**Computed distance to the site's neighbours, change in volume per atom, maximum atomic spin moment and gap between filled and empty levels for point defects in crystals that contain magnesium**

The table below has 13 point defects in crystals that contain magnesium in it. The columns are distance to the site's neighbours, change in volume per atom, maximum atomic spin moment and gap between filled and empty levels. None of it is measured. It all comes from PBEsol runs in the unnamed code.

```
crystal      crystal structure                      defect  mean distance to neighbours (Å)  change in volume (%)  max. spin moment of an atom (μB)  gap between filled and empty levels (eV)
MgSiN2                  Pna2_1                    12.5% Se                           2.3799                11.872                              0.07                                      0.00
MgO2                      Pa-3  Na-doped, cell of 48 atoms                           2.2637                 1.607                              0.05                                      0.00
MgZn7O8                   P3m1   P-doped, cell of 48 atoms                           2.2581                 2.346                              0.25                                      0.00
MgGaInO4                   R3m  Cd-doped, cell of 28 atoms                           2.2599                 0.613                              0.15                                      0.00
Mg2AlAgS4                I-42m  Cu-doped, cell of 40 atoms                           2.2902                -1.349                              0.28                                      0.05
Mg2Cd2Te3Se                 C2                    5.56% Sb                           2.7824                -0.016                              0.20                                      0.10
Mg2HfSiO6                   R3  Sb-doped, cell of 40 atoms                           2.1351                 0.557                              0.14                                      0.17
MgZnSi2O6                   R3                     12.5% V                           1.9112                 1.532                              0.76                                      0.26
MgSe                  wurtzite   P-doped, cell of 48 atoms                           2.5413                -0.204                              0.40                                      0.31
MgCu2SiS4               Pmn2_1  Cl-doped, cell of 32 atoms                           2.4921                 1.599                              0.25                                      0.40
MgTa2O6               P4_2/mnm   P-doped, cell of 36 atoms                           2.3916                 3.419                              0.43                                      0.64
Mg2TiO4                 spinel                    3.12% Cl                           2.3916                 2.120                              0.36                                      0.72
Mg2PN3                  Cmc2_1  Mn-doped, cell of 48 atoms                           2.0995                 0.080                              3.93                                      1.72
```

Put the gap between filled and empty levels next to the maximum atomic spin moment. Mostly, when one goes up, so does the other. Here's an exception. The gap between filled and empty levels of Sb-doped Mg2HfSiO6, 0.17 eV, is larger than the 0.00 eV of P-doped MgZn7O8. Even so, the maximum atomic spin moment of Sb-doped Mg2HfSiO6 is smaller: 0.14 μB, where P-doped MgZn7O8 has 0.25 μB. Same thing with Mg2TiO4 with 3.12% Cl and MgZnSi2O6 with 12.5% V. Look at gap between filled and empty levels first. Mg2TiO4 with 3.12% Cl is at 0.72 eV and MgZnSi2O6 with 12.5% V is at 0.26 eV, so Mg2TiO4 with 3.12% Cl has the larger gap between filled and empty levels. Now maximum atomic spin moment. Mg2TiO4 with 3.12% Cl is at 0.36 μB and MgZnSi2O6 with 12.5% V is at 0.76 μB. So the maximum atomic spin moment of Mg2TiO4 with 3.12% Cl is smaller.